### Crystals of space group Immm and their densities of states near the Fermi level

Listed here are 13 crystals of space group Immm together with their densities of states near the Fermi level. The calculations used rSCAN as implemented in VASP. The calculations start from structures already relaxed with PBEsol. Unlike the other columns, the mean atomic mass needs no calculation beyond the formula.

| crystal | mean atomic mass (u) | DOS within 0.2 eV of the Fermi level (states/eV per atom) |
|---|---|---|
| Ti4VN5 | 31.24 | 0.497 |
| Ti4CrN5 | 31.35 | 0.374 |
| Ti4NbN5 | 35.44 | 0.425 |
| CoNi2Si6 | 38.31 | 0.128 |
| Zr2Ti2CrN5 | 40.02 | 0.341 |
| Ti4TaN5 | 44.25 | 0.419 |
| Ti4WN5 | 44.53 | 0.428 |
| Nb2VN3 | 46.46 | 0.426 |
| CoNi2Ge6 | 68.01 | 0.319 |
| VW2N3 | 76.77 | 0.495 |
| AgPt2SbO4 | 85.47 | 0.758 |
| InBi2N3 | 95.80 | 0.058 |
| CoNi2Sn6 | 98.73 | 0.354 |

In this table, density of states near the Fermi level and mean atomic mass show no clear relation.